# A table of density of states near the Fermi level and mean nearest-neighbour distance for crystals that contain tantalum

This table collects calculated density of states near the Fermi level and mean nearest-neighbour distance for 13 crystals that contain tantalum, obtained with r2SCAN+rVV10 in the unnamed code.

```
crystal	structure	DOS within 0.2 eV of the Fermi level (states/eV per atom)	mean nearest-neighbour distance (Å)
ZrTaTe4	P2/m	0.5	2.8243
TiTaRu2	P2/m	0.7	2.6392
TaCo2Ir	P4/mmm	0.6	2.6160
TaCo2Rh	P4/mmm	0.6	2.6028
TaCoTe2Se2	P-6m2	0.7	2.5686
TaNbPdSe6	Cm	0.1	2.5272
TaCu5	C2/m	0.4	2.5141
TaFeSe4	Cm	0.2	2.4416
TaWMoS6	Cm	0.3	2.4111
TaNiSi4	R-3m	0.4	2.3450
TaC	rock salt	0.3	2.2269
SrTaO3	cubic perovskite	0.2	2.1770
TaO	Pm-3m	0.3	2.0995
```

Crystals with a larger mean nearest-neighbour distance mostly have a higher density of states near the Fermi level as well. The tendency does not hold for TaNbPdSe6 and TaNiSi4. Although the mean nearest-neighbour distance of TaNbPdSe6 is larger (2.5272 Å against 2.3450 Å), its density of states near the Fermi level is lower (0.1 states/eV per atom against 0.4 states/eV per atom). Among these crystals, the mean nearest-neighbour distance is largest for ZrTaTe4 (2.8243 Å) and smallest for TaO (2.0995 Å).